### Point defects in crystals that contain lithium: change in volume per atom and distance to the site's neighbours from calculation

The change in volume per atom and distance to the site's neighbours shown for these 16 point defects in crystals that contain lithium are calculated values, obtained with MACE-MPA-0+D3(BJ) in MACE.

\begin{tabular}{lrrrr}
\hline
crystal & crystal structure & defect & change in volume (\%) & mean distance to neighbours (Å) \\
\hline
LiPt2S3 & R-3m & 12.5\% Co & -1.2 & 2.1931 \\
Cs2LiYCl6 & Fm-3m & Tl-doped, cell of 40 atoms & -1.1 & 3.6232 \\
LiIn2CuSe4 & I-4 & 12.5\% Ti & -1.0 & 2.4390 \\
Li3Sb & P6\_3/mmc & 1.85\% Mg & -0.1 & 2.9325 \\
NaLi4F5 & I4/mmm & Zn-doped, cell of 50 atoms & 0.3 & 2.0688 \\
LiF & I4/mmm & 25\% O, −1.6\% biaxial strain in the (001) plane & 0.8 & 1.9964 \\
LiGe2N3 & Cmc2\_1 & C-doped, cell of 36 atoms & 0.9 & 1.8585 \\
Sr3LiSbO6 & R-3c & Mn-doped, cell of 44 atoms & 1.4 & 2.2632 \\
LiTaO3 & R3c & 16.7\% N & 1.7 & 2.1328 \\
LiGaS2 & R3m & Hg-doped, cell of 28 atoms & 1.8 & 2.5564 \\
LiAlO2 & P4\_12\_12 & 12.5\% Zn & 1.8 & 2.0347 \\
LiZnPS4 & I-4 & Ge-doped, cell of 35 atoms & 1.9 & 2.2147 \\
LiMgP & P-62m & 5.56\% Te & 2.0 & 2.8284 \\
Li2AlGaO4 & C222\_1 & Sn-doped, cell of 32 atoms & 2.4 & 2.0021 \\
LiCuAg6O4 & I222 & As-doped, cell of 24 atoms & 3.6 & 2.4034 \\
LiInS2 & I-42d & 25\% Sb & 7.5 & 2.7469 \\
\hline
\end{tabular}

There is no obvious trend linking distance to the site's neighbours to change in volume per atom among these crystals.